For 8 crystals of space group P-4m2, the following table gives the density and mean nearest-neighbour distance. These values come from calculations with PBEsol, carried out in VASP. While the other values are calculated, the mean atomic mass simply follows from the chemical formula of each crystal.

| crystal | density (g/cm³) | mean nearest-neighbour distance (Å) | mean atomic mass (u) |
|---|---|---|---|
| Si2GeSn | 4.3 | 2.468 | 61.9 |
| Fe3Pt | 12.6 | 2.533 | 90.7 |
| NiPdPt2Si2 | 11.7 | 2.405 | 101.9 |
| NbW7 | 17.7 | 2.597 | 172.5 |
| AlGa2Sb4As | 5.0 | 2.676 | 91.0 |
| Ti8N5 | 5.1 | 2.034 | 34.8 |
| Nb2Co2SnPb | 10.0 | 2.563 | 104.9 |
| AlGa2SbN4 | 5.7 | 1.976 | 43.0 |

On the whole, the mean nearest-neighbour distance and the mean atomic mass rise together: where the mean nearest-neighbour distance is larger, the mean atomic mass is mostly higher too, with some exceptions. Fe3Pt and NiPdPt2Si2 run against this tendency. Fe3Pt has the larger mean nearest-neighbour distance (2.533 Å against 2.405 Å), while its mean atomic mass of 90.7 u is lower than the 101.9 u of NiPdPt2Si2. The same reversal appears when AlGa2Sb4As is compared with Nb2Co2SnPb. The mean nearest-neighbour distance of AlGa2Sb4As, 2.676 Å, is larger than that of Nb2Co2SnPb, 2.563 Å, whereas the mean atomic mass of AlGa2Sb4As is lower, at 91.0 u against 104.9 u. The two ends of the table in mean nearest-neighbour distance are AlGa2Sb4As, with 2.676 Å, and AlGa2SbN4, with 1.976 Å, the former having the largest mean nearest-neighbour distance and the latter the smallest mean nearest-neighbour distance.